In the table below, 11 crystals that contain phosphorus are listed together with their volume per atom, refractive index at 193 nm and formation energy, which were calculated with PBEsol using VASP 6.6.1.

| crystal | volume per atom (Å³) | refractive index at 193 nm | formation energy (eV/atom) |
|---|---|---|---|
| Sn2PN3 (P2_1) | 13.60 | 2.0 | 0.2807 |
| Ge2PN3 (P2_1) | 11.96 | 2.1 | 0.2060 |
| CdGeP2 (I-42d) | 22.16 | 1.4 | -0.0910 |
| In3SbAsP (Pm) | 29.25 | 0.9 | -0.1278 |
| MgAs3P (Pc) | 22.12 | 1.3 | -0.2038 |
| MgAs2P2 (P2_1/c) | 21.25 | 1.4 | -0.2223 |
| MgBe3Ge4P8 (C2) | 18.41 | 1.4 | -0.2407 |
| Al7InP8 (P-3m1) | 16.53 | 1.0 | -0.3197 |
| MgP4 (P2_1/c) | 19.30 | 1.7 | -0.3248 |
| Mo3P2 (P4/mbm) | 13.81 | 2.3 | -0.3635 |
| MgSiP2 (I-42d) | 20.71 | 1.5 | -0.4151 |

The refractive index at 193 nm ranges from 0.9 for In3SbAsP to 2.3 for Mo3P2. For most entries, a larger volume per atom is accompanied by a lower refractive index at 193 nm. CdGeP2 and Al7InP8 run against this tendency. Although CdGeP2 has the larger volume per atom (22.16 Å³, compared with 16.53 Å³ for Al7InP8), its refractive index at 193 nm of 1.4 is higher than the 1.0 of Al7InP8. Averaged over the 3 crystals that contain arsenic, the refractive index at 193 nm is 1.2, and averaged over the others, 1.7.